Results for crystals of space group P2_1/m: volume per atom, lattice parameter b and density

For 16 crystals of space group P2_1/m, the volume per atom, lattice parameter b and density were calculated with PBE using CP2K, and the results are collected in the table below.

<table>
<tr><th>crystal</th><th>volume per atom (Å³)</th><th>b (Å)</th><th>density (g/cm³)</th></tr>
<tr><td>VPt2Si</td><td>15.0</td><td>4.45</td><td>13.0</td></tr>
<tr><td>VCo2PtSi2</td><td>12.3</td><td>3.67</td><td>9.4</td></tr>
<tr><td>Nb2NiPtSi2</td><td>14.6</td><td>3.78</td><td>9.4</td></tr>
<tr><td>NiPdGe2</td><td>15.4</td><td>3.58</td><td>8.4</td></tr>
<tr><td>NbMoAs2</td><td>17.3</td><td>3.47</td><td>8.1</td></tr>
<tr><td>ZrHfSi2</td><td>17.4</td><td>3.79</td><td>7.8</td></tr>
<tr><td>VCo2PdSi2</td><td>12.4</td><td>3.59</td><td>7.4</td></tr>
<tr><td>HfTiSi2</td><td>16.1</td><td>3.71</td><td>7.3</td></tr>
<tr><td>FeNiB2</td><td>7.9</td><td>3.00</td><td>7.1</td></tr>
<tr><td>VCo2NiSi2</td><td>11.6</td><td>3.56</td><td>6.8</td></tr>
<tr><td>NiPdSi2</td><td>13.7</td><td>3.43</td><td>6.7</td></tr>
<tr><td>Ti2Ni2SiGe</td><td>13.6</td><td>3.70</td><td>6.4</td></tr>
<tr><td>Mo2SbS2</td><td>19.7</td><td>3.23</td><td>6.4</td></tr>
<tr><td>Fe2SeS</td><td>15.7</td><td>3.33</td><td>5.9</td></tr>
<tr><td>YGa2N3</td><td>13.5</td><td>3.21</td><td>5.5</td></tr>
<tr><td>NbMoS3</td><td>17.6</td><td>3.29</td><td>5.4</td></tr>
</table>

In terms of lattice parameter b, the extremes are VPt2Si (4.45 Å) and FeNiB2 (3.00 Å). There is a broad tendency for a larger lattice parameter b to go with a higher density. For Ti2Ni2SiGe and NbMoAs2 the pattern is reversed: Ti2Ni2SiGe has the larger lattice parameter b (3.70 Å vs 3.47 Å) but the lower density (6.4 g/cm³ vs 8.1 g/cm³). HfTiSi2 and NiPdGe2 provide a further counter-example. The lattice parameter b is larger for HfTiSi2 than for NiPdGe2, at 3.71 Å and 3.58 Å respectively, whereas the density of HfTiSi2 (7.3 g/cm³) is lower than that of NiPdGe2 (8.4 g/cm³). The lattice parameter b increases at each step along VCo2NiSi2 3.56 Å, VCo2PdSi2 3.59 Å, VCo2PtSi2 3.67 Å, in which a single element is replaced by the next one down its group.